# Calculated lattice parameter a, Young's modulus and density for a set of crystals of the Cu3Au type that contain copper

For 11 crystals of the Cu3Au type that contain copper, the lattice parameter a, Young's modulus and density given here were obtained from calculations with PBEsol, performed in GPAW.

| crystal | a (Å) | Young's modulus (GPa) | density (g/cm³) |
|---|---|---|---|
| Li3Cu | 3.92 | 32.2 | 2.334 |
| Al3Cu | 3.90 | 103.3 | 4.044 |
| AlCu3 | 3.65 | 143.0 | 7.461 |
| Fe3Cu | 3.53 | 214.7 | 8.696 |
| FeCu3 | 3.59 | 108.2 | 8.813 |
| Cu3Ge | 3.67 | 132.3 | 8.860 |
| CoCu3 | 3.55 | 159.9 | 9.248 |
| InCu3 | 3.80 | 115.0 | 9.270 |
| Ni3Cu | 3.49 | 241.4 | 9.355 |
| Cu3Pt | 3.68 | 164.0 | 12.882 |
| CuAu3 | 4.00 | 101.5 | 17.029 |

The values of the Young's modulus span the interval between 32.2 GPa, found for Li3Cu, and 241.4 GPa, found for Ni3Cu. As a rule, though with some deviations, the crystals whose lattice parameter a is larger are those whose Young's modulus is lower. One deviation concerns Cu3Pt and FeCu3. The lattice parameter a is larger for Cu3Pt, at 3.68 Å against 3.59 Å, but the Young's modulus of Cu3Pt, 164.0 GPa, is higher than that of FeCu3, 108.2 GPa.